Crystals that contain indium: minimum direct gaps

The table lists the minimum direct gaps of 20 crystals that contain indium, calculated with B3LYP in VASP. The crystal structures had been relaxed with PBE before these calculations. The mean atomic mass needs no calculation, since it follows from each formula.

```
crystal             mean atomic mass (u)  minimum direct gap (eV)
InI (CsCl type)                      121                    2.376
InSb (wurtzite)                      118                    0.482
InAgBr2 (P-3m1)                       96                    2.992
InAs (zinc blende)                    95                    0.352
GaIn3As4 (P-43m)                      89                    0.646
AlIn5As6 (P3m1)                       88                    0.704
Al2InSb2As (P3m1)                     81                    0.751
AlGaIn2As4 (P-42m)                    78                    1.173
InP (zinc blende)                     73                    1.470
AlGaInAs3 (P3m1)                      73                    0.938
Ga3InAs3P (Pmm2)                      72                    1.235
GaIn3P4 (P-43m)                       67                    1.769
GaInP2 (P-4m2)                        62                    1.871
GaIn5N6 (P3m1)                        61                    1.135
GaIn3N4 (P-43m)                       59                    1.247
ScInCu2O4 (P2/m)                      44                    3.123
ScInCu2O4 (P-3m1)                     44                    3.202
ScInO3 (R3c)                          42                    4.533
Sc2InN3 (P-3m1)                       41                    3.743
Al2InN3 (Cm)                          35                    3.238
```

Minimum direct gap and mean atomic mass mostly change in opposite directions, with larger minimum direct gaps going along with lower mean atomic masses. Compare InI and AlGaInAs3. With 2.376 eV, the minimum direct gap of InI is larger than the 0.938 eV of AlGaInAs3, yet its mean atomic mass, 121 u, is higher than 73 u. InAgBr2 and GaIn5N6 also run against the trend. The minimum direct gap of InAgBr2 is larger (2.992 eV against 1.135 eV), but the mean atomic mass of InAgBr2, 96 u, is higher than the 61 u found for GaIn5N6. A mean minimum direct gap of 3.650 eV holds for the 4 crystals that contain scandium. The rest average 1.399 eV. The minimum direct gap ranges from 0.352 eV for InAs to 4.533 eV for ScInO3. In GaIn3N4 1.247 eV, GaIn3P4 1.769 eV, GaIn3As4 0.646 eV, the minimum direct gap does not follow a single direction along the group.